# Computed work function and surface energy across films with (110) faces

Calculated work function and surface energy for 19 films with (110) faces (PBE, VASP).

```
crystal           crystal structure    film  work function (eV)  surface energy (J/m²)
Na2CdSi(110)                  F-43m   9.9 Å                 2.7                    0.3
SrHg(110)                 CsCl type   5.7 Å                 2.7                    0.5
Ca(110)                         fcc  13.5 Å                 2.8                    0.5
TaC(110)                  rock salt   7.9 Å                 4.0                    3.3
InBi(110)               zinc blende  19.4 Å                 4.1                    0.3
AlCoCu(110)            half-Heusler   3.9 Å                 4.3                    1.2
Ti3CoPd2Ge3(110)               Amm2   5.3 Å                 4.3                    1.8
ZrOs(110)                 CsCl type   7.0 Å                 4.4                    2.4
TiNbGe4(110)                   F222   4.4 Å                 4.4                    1.0
TiBeCo2(110)                Heusler   5.9 Å                 4.5                    2.5
AlCu3(110)                    Fm-3m   8.3 Å                 4.6                    1.3
AlFe(110)                 CsCl type   6.1 Å                 4.7                    2.1
CoNi2Cu(110)                   P4mm   5.3 Å                 4.8                    2.1
RuGe(110)                 CsCl type  17.2 Å                 4.8                    1.3
Pd(110)                         fcc  11.1 Å                 4.8                    1.6
CdO(110)                  rock salt  15.2 Å                 5.0                    1.1
CrAu4(110)                     I4/m   9.3 Å                 5.0                    1.0
CuPt3(110)                     Pmmm   6.8 Å                 5.6                    1.5
PtF4(110)                      Fdd2  13.5 Å                 8.3                    0.6
```

Sorting by surface energy does not put the work function in any recognisable order.